For 20 crystals that contain tungsten, the table lists density, formation energy and mean nearest-neighbour distance as calculated at the MACE-MPA-0 level in MACE.

| crystal | structure | density (g/cm³) | formation energy (eV/atom) | mean nearest-neighbour distance (Å) |
|---|---|---|---|---|
| WSi2 | Fddd | 9.9 | -0.269 | 2.55 |
| CrWSi2Ge2 | Amm2 | 8.7 | -0.095 | 2.58 |
| VW | R-3m | 13.1 | -0.076 | 2.66 |
| TaW2N3 | P-62m | 16.1 | -0.506 | 2.18 |
| WP2 | Cmc2_1 | 9.3 | -0.409 | 2.27 |
| CoW | P4/mmm | 15.5 | 0.049 | 2.63 |
| AlW2 | Fmmm | 14.1 | 0.025 | 2.66 |
| NbW2 | CdI2 type | 14.9 | 0.397 | 2.71 |
| PtRuW6 | P4/mmm | 18.6 | 0.119 | 2.78 |
| AlCo4W | F-43m | 10.6 | -0.067 | 2.44 |
| Co2W | P6_3/mmc | 13.9 | 0.002 | 2.45 |
| TaAlWC | R3m | 11.8 | -0.227 | 2.31 |
| HfWSi4 | P2/c | 8.9 | -0.337 | 2.56 |
| TaW3 | Fm-3m | 18.4 | -0.084 | 2.78 |
| W5Mo3 | P4/mmm | 15.8 | -0.001 | 2.74 |
| VWN2 | Imm2 | 11.6 | -0.623 | 2.12 |
| HfTa2WC4 | R3m | 14.3 | -0.574 | 2.23 |
| WSiGe | P4mm | 11.0 | -0.138 | 2.62 |
| ZrVW2N2 | Amm2 | 11.6 | -0.556 | 2.05 |
| NbWSiC | Pmm2 | 9.8 | -0.038 | 2.30 |

Crystals with a higher formation energy mostly have a larger mean nearest-neighbour distance as well. CoW goes against this. Its formation energy is higher than that of TaW3 (0.049 eV/atom against -0.084 eV/atom), yet its mean nearest-neighbour distance is smaller (2.63 Å against 2.78 Å). Taking only the 3 crystals that contain nitrogen, the mean formation energy is -0.562 eV/atom, compared with -0.101 eV/atom for all other entries. I find the largest value of formation energy for NbW2, 0.397 eV/atom, and the smallest for VWN2, -0.623 eV/atom.